Calculated values of the band gap, mean nearest-neighbour distance and surface energy are given below for 9 films that contain thallium. They were obtained with r2SCAN, using VASP.

| crystal | crystal structure | film | band gap (eV) | mean nearest-neighbour distance (Å) | surface energy (J/m²) |
|---|---|---|---|---|---|
| TlI(110) | CsCl type | 5.9 Å | 2.41 | 3.45 | 0.1 |
| ThTl3(111) | Cu3Au type | 5.5 Å | 0.00 | 3.12 | 0.8 |
| YMgTl(10-10) | P-62m | 12.9 Å | 0.00 | 3.01 | 1.3 |
| GaTlTe2(100) | I4/mcm | 8.4 Å | 1.12 | 2.84 | 0.2 |
| AlInTl2Se4(100) | I-42m | 8.0 Å | 1.38 | 2.65 | 0.2 |
| GaTlSe2(100) | I4/mcm | 8.0 Å | 1.20 | 2.63 | 0.2 |
| TaTlS3(010) | Pnma | 5.2 Å | 1.54 | 2.38 | 0.4 |
| TlNi2S2(101) | I4/mmm | 10.7 Å | 0.00 | 2.34 | 0.4 |
| KTlO(010) | C2/m | 5.4 Å | 1.08 | 2.34 | 0.4 |

As a rule, though not without exceptions, the crystals with the higher surface energies are those with the smaller band gaps. The tendency does not hold for TaTlS3(010) and GaTlTe2(100). Here TaTlS3(010) has the higher surface energy (0.4 J/m², against 0.2 J/m² for GaTlTe2(100)), but its band gap, 1.54 eV, is larger than the 1.12 eV found for GaTlTe2(100).